In the following table I have gathered the change in volume per atom and distance to the site's neighbours of 13 point defects in crystals that contain nitrogen, which were obtained from PET-OMat-S calculations carried out in UPET.

```json
[
  {"crystal": "Ta3Nb2N5", "crystal structure": "Amm2", "defect": "10% S", "change in volume (%)": 4.39, "mean distance to neighbours (Å)": 2.36},
  {"crystal": "AlGa2In3N6", "crystal structure": "P3m1", "defect": "11.1% Zn", "change in volume (%)": -1.58, "mean distance to neighbours (Å)": 2.05},
  {"crystal": "HfTiN2", "crystal structure": "P4/mmm", "defect": "12.5% P", "change in volume (%)": 6.65, "mean distance to neighbours (Å)": 2.41},
  {"crystal": "SiGe5N8", "crystal structure": "F-43m", "defect": "Al-doped, cell of 28 atoms", "change in volume (%)": 0.31, "mean distance to neighbours (Å)": 1.91},
  {"crystal": "Hf2CN", "crystal structure": "R-3m", "defect": "7.14% Sn", "change in volume (%)": 0.59, "mean distance to neighbours (Å)": 2.31},
  {"crystal": "MoN", "crystal structure": "P6_3/mmc", "defect": "Ti-doped, −0.8% biaxial strain in the (0001) plane, cell of 32 atoms", "change in volume (%)": -0.33, "mean distance to neighbours (Å)": 2.13},
  {"crystal": "ZrN", "crystal structure": "I4/mmm", "defect": "25% C, −3% biaxial strain in the (001) plane", "change in volume (%)": 1.02, "mean distance to neighbours (Å)": 2.25},
  {"crystal": "Si3Ge3N8", "crystal structure": "Cc", "defect": "Al-doped, cell of 28 atoms", "change in volume (%)": 0.15, "mean distance to neighbours (Å)": 1.87},
  {"crystal": "Hf4CN3", "crystal structure": "Cmmm", "defect": "25% Zr", "change in volume (%)": 0.99, "mean distance to neighbours (Å)": 2.31},
  {"crystal": "ScInN2", "crystal structure": "P2/m", "defect": "12.5% Si", "change in volume (%)": -1.67, "mean distance to neighbours (Å)": 2.10},
  {"crystal": "Sc2AlN3", "crystal structure": "P4/nmm", "defect": "Zn-doped, cell of 48 atoms", "change in volume (%)": 0.72, "mean distance to neighbours (Å)": 2.26},
  {"crystal": "HfN", "crystal structure": "rock salt", "defect": "Sc-doped, cell of 54 atoms", "change in volume (%)": -0.07, "mean distance to neighbours (Å)": 2.27},
  {"crystal": "Hf2Ti3C2N3", "crystal structure": "R3m", "defect": "Ta-doped, cell of 40 atoms", "change in volume (%)": -0.49, "mean distance to neighbours (Å)": 2.23}
]
```

The distance to the site's neighbours ranges from 1.87 Å for Al-doped Si3Ge3N8, which has the smallest distance to the site's neighbours, up to 2.41 Å for HfTiN2 with 12.5% P, which has the largest distance to the site's neighbours. There is a tendency in the table for a larger distance to the site's neighbours to go together with a larger change in volume per atom, even if not every crystal fits it. One exception can be seen when comparing Ta-doped Hf2Ti3C2N3 with Al-doped SiGe5N8. Although Ta-doped Hf2Ti3C2N3 has the larger distance to the site's neighbours (2.23 Å against 1.91 Å), its change in volume per atom of -0.49 % is smaller than that of Al-doped SiGe5N8, which is 0.31 %.